For 9 crystals of two elements, the table gives the density of states near the Fermi level and Fermi velocity as calculated with PW91 using GPAW 26.7.0. The crystal structures were relaxed with r2SCAN beforehand.

\begin{tabular}{lrr}
\hline
crystal & DOS within 0.2 eV of the Fermi level (states/eV per atom) & mean Fermi velocity (×10⁵ m/s) \\
\hline
CaAg (Cmcm) & 0.6 & 5.5 \\
MoGe2 (I4/mmm) & 0.2 & 3.9 \\
MoN (WC type) & 0.6 & 6.1 \\
MgAg (Cmcm) & 0.3 & 11.5 \\
MoAs (I4\_1md) & 0.7 & 3.3 \\
AlAg (Cmmm) & 0.3 & 10.6 \\
WB (Cmcm) & 0.4 & 6.6 \\
Zr3Cu (Cu3Au type) & 1.3 & 2.9 \\
Ta3Cu (Cu3Au type) & 1.2 & 3.7 \\
\hline
\end{tabular}

Zr3Cu has the highest density of states near the Fermi level in the table (1.3 states/eV per atom). The lowest belongs to MoGe2 (0.2 states/eV per atom). Crystals with a higher Fermi velocity tend to have a lower density of states near the Fermi level, though not in every case. WB runs against this: its Fermi velocity is higher than that of MoGe2 (6.6 ×10⁵ m/s against 3.9 ×10⁵ m/s), yet its density of states near the Fermi level is higher (0.4 states/eV per atom against 0.2 states/eV per atom).